Each row of the table is one of 13 point defects in crystals that contain nitrogen, and the columns give the change in volume per atom, density of states near the Fermi level and maximum atomic spin moment. These numbers were not measured but calculated, with PBE in VASP 6.6.1.

| crystal | crystal structure | defect | change in volume (%) | DOS within 0.4 eV of the Fermi level (states/eV per atom) | max. spin moment of an atom (μB) |
|---|---|---|---|---|---|
| CrFeN2 | P3m1 | 25% S | 9.43 | 0.70 | 1.636 |
| Mn3SnN | R-3m | P-doped, cell of 30 atoms | 4.60 | 0.67 | 2.704 |
| Zr3VN4 | Pm-3m | Pb-doped, cell of 32 atoms | 3.47 | 0.33 | 1.828 |
| TiMoN2 | P3m1 | 6.25% P | 3.27 | 0.52 | 0.240 |
| Sr3CrN3 | P6_3/m | In-doped, cell of 28 atoms | 1.74 | 0.20 | 0.059 |
| Li3FeN2 | Ibam | Cu-doped, cell of 24 atoms | 1.54 | 0.38 | 1.012 |
| Ti2CrN3 | P-3m1 | 25% W | 1.39 | 0.46 | 2.386 |
| Zr2HfCrN4 | R3m | Mo-doped, cell of 32 atoms | 1.13 | 0.32 | 2.292 |
| ZrN | I4/mmm | V-doped, +3% biaxial strain in the (001) plane, cell of 32 atoms | −0.60 | 0.37 | 1.634 |
| Ti5CN4 | I4/m | 6.67% Mn | −0.71 | 0.44 | 2.222 |
| Fe8CN | Fm-3m | 12.5% Ni | −0.92 | 0.90 | 3.012 |
| InN | rock salt | Mn-doped, cell of 32 atoms | −1.39 | 0.10 | 3.751 |
| Zr2VN3 | P-3m1 | 25% Ti | −4.32 | 0.58 | 0.000 |

Of all the crystals in the table, Mn-doped InN has the largest maximum atomic spin moment, at 3.751 μB, and Zr2VN3 with 25% Ti has the smallest maximum atomic spin moment, at 0.000 μB. It is natural to ask whether the maximum atomic spin moment and the change in volume per atom are linked. For the crystals in this table, there is no clear sign that they are. It is instructive to compare CrFeN2 with 25% S with V-doped ZrN. Their maximum atomic spin moment is almost the same (1.636 μB and 1.634 μB), yet the change in volume per atom is 9.43 % for CrFeN2 with 25% S and −0.60 % for V-doped ZrN.